The table lists the distance to the site's neighbours and substitution energy of 13 selenium-doped crystals, calculated with PBE in GPAW.

| crystal | crystal structure | defect | mean distance to neighbours (Å) | substitution energy (eV) |
|---|---|---|---|---|
| Hf2IBrN2 | – | Se-doped, sheet, cell of 24 atoms | 2.9881 | 1.9 |
| Co2B | I4/mcm | Se-doped, cell of 24 atoms | 2.3220 | 2.9 |
| TaCu3S4 | P-43m | Se-doped, cell of 32 atoms | 2.4874 | 0.2 |
| GaP | zinc blende | Se-doped, cell of 32 atoms | 2.5711 | 0.8 |
| RbCl | R-3m | Se-doped, +1% biaxial strain in the (111) plane, cell of 32 atoms | 3.5448 | 3.3 |
| ZnCd3Te4 | P-43m | Se-doped, cell of 32 atoms | 2.6678 | -0.3 |
| TeS3 | Im-3m | Se-doped, cell of 32 atoms | 2.6422 | 0.0 |
| Al4AsP3 | P-4m2 | Se-doped, +1.5% biaxial strain in the (001) plane, cell of 32 atoms | 2.5628 | 0.6 |
| Hf2S | P6_3/mmc | Se-doped, cell of 24 atoms | 2.7033 | 0.8 |
| Pb2TeS | R-3m | Se-doped, −1.5% biaxial strain in the (0001) plane, cell of 28 atoms | 3.0892 | 0.0 |
| Sc2PBr3 | P4/mmm | Se-doped, cell of 24 atoms | 2.8477 | -1.8 |
| ZnS | P6_3mc | Se-doped, cell of 48 atoms | 2.4474 | 0.3 |
| GaInSbAs | P3m1 | Se-doped, cell of 36 atoms | 2.7125 | -0.4 |

Across these entries, substitution energy and distance to the site's neighbours vary without a clear connection. The highest substitution energy belongs to Se-doped RbCl, the lowest to Se-doped Sc2PBr3. The pure elements serve as the reservoir for exchanged atoms, and every defect is neutral.